Collected here are the ionisation energy, band gap and electron affinity of 15 films that contain oxygen. None of the values is taken from experiment, since each was obtained in a PBE+U calculation with SIESTA 5.4.2. The structures used here were not relaxed in the present calculations but had previously been relaxed with PBEsol.

\begin{tabular}{lrrrrr}
\hline
crystal & crystal structure & film & ionisation energy (eV) & band gap (eV) & electron affinity (eV) \\
\hline
Cs2NiO2(110) & I4/mmm & 6.2 Å & 3.485 & 2.75 & 0.74 \\
Ca3MnO4(010) & C2/m & 8.3 Å & 2.060 & 1.21 & 0.85 \\
Sr2ZrTiO6(100) & I4/m & 8.4 Å & 5.806 & 3.21 & 2.60 \\
Sr2HfTiO6(100) & I4/m & 8.4 Å & 5.881 & 3.26 & 2.62 \\
NaCoO2(11-20) & R-3m & 5.8 Å & 3.538 & 0.88 & 2.66 \\
ZrTiO4(100) & C2/m & 10.1 Å & 5.566 & 2.22 & 3.35 \\
HfTiO4(110) & C2/m & 7.2 Å & 7.271 & 3.85 & 3.43 \\
ScIn2Cu3O6(010) & C2/m & 14.8 Å & 4.397 & 0.85 & 3.55 \\
Li2FeCoO4(010) & C2/m & 4.2 Å & 4.450 & 0.21 & 4.24 \\
LiCoO2(11-20) & P6\_3mc & 5.6 Å & 4.937 & 0.63 & 4.30 \\
TiO2(110) & rutile & 6.5 Å & 7.323 & 2.78 & 4.54 \\
V2O5(010) & Pmmn & 5.8 Å & 6.343 & 1.76 & 4.58 \\
Ti5S2O8(001) & – & 12 Å, S at the surface & 6.581 & 1.24 & 5.34 \\
TiGeO4(010) & Cmmm & 6.4 Å & 7.721 & 2.21 & 5.51 \\
AlCoO3(11-20) & R-3 & 9.6 Å & 6.257 & 0.69 & 5.57 \\
\hline
\end{tabular}

The ionisation energy and the electron affinity broadly rise together: crystals whose ionisation energy is higher usually also have a larger electron affinity. One pair that departs from this trend is Sr2ZrTiO6(100) and ScIn2Cu3O6(010). Although the ionisation energy of Sr2ZrTiO6(100) is higher (5.806 eV compared with 4.397 eV), its electron affinity of 2.60 eV is smaller than the 3.55 eV found for ScIn2Cu3O6(010). A second departure from this tendency appears for Sr2HfTiO6(100) and Li2FeCoO4(010): although Sr2HfTiO6(100) has the higher ionisation energy (5.881 eV against 4.450 eV), its electron affinity of 2.62 eV is smaller than the 4.24 eV found for Li2FeCoO4(010).